# Results for films that contain cadmium: band gap and ionisation energy

The table lists the band gap and ionisation energy of 7 films that contain cadmium, which we calculate with PBEsol in CP2K. A relaxation with PBE precedes these calculations and fixes the structures.

```
crystal           crystal structure    film  band gap (eV)  ionisation energy (eV)
Cd5Te4Se(010)                   R3m   4.6 Å           1.98                   5.519
HgCdTe2(11-20)                  R3m   4.7 Å           1.58                   5.184
MgZnCd2S2O2(110)               Amm2   8.7 Å           1.17                   5.595
CdHgTeS(11-20)                 P3m1   8.9 Å           1.04                   5.321
Cd6Te5Se(10-10)                P31m  20.8 Å           0.88                   5.291
CdSnO3(001)                    C2/m  21.6 Å           0.73                   7.288
CdPbTe2(10-10)                 R-3m   7.8 Å           0.73                   4.867
```

For these crystals, knowing the band gap tells us little about the ionisation energy.